## Crystals with the half-Heusler structure: lattice parameter a and density of states near the Fermi level

For 8 crystals with the half-Heusler structure, we calculated the lattice parameter a and density of states near the Fermi level with HSE06, using VASP 6.6.1, and collect the results here.

| crystal | a (Å) | DOS within 0.2 eV of the Fermi level (states/eV per atom) |
|---|---|---|
| PtIrSi | 5.62 | 0.234 |
| MgAuSb | 6.47 | 0.099 |
| MgAgSb | 6.51 | 0.115 |
| CoPtSi | 5.44 | 0.279 |
| LiMgSb | 6.32 | 0.128 |
| PdPtSi | 5.68 | 0.361 |
| MgCuSb | 6.20 | 0.089 |
| PtRhSi | 5.60 | 0.256 |

Broadly, a higher density of states near the Fermi level goes with a smaller lattice parameter a in this set. MgAgSb runs against this trend: its density of states near the Fermi level is higher than that of MgCuSb (0.115 states/eV per atom against 0.089 states/eV per atom), yet its lattice parameter a, at 6.51 Å, is larger than the 6.20 Å of MgCuSb. In the series MgCuSb 6.20 Å, MgAgSb 6.51 Å, MgAuSb 6.47 Å, the lattice parameter a neither rises nor falls all the way. In this set, the lattice parameter a is largest for MgAgSb (6.51 Å) and smallest for CoPtSi (5.44 Å). The 4 crystals that contain silicon have a mean lattice parameter a of 5.58 Å, the others 6.38 Å.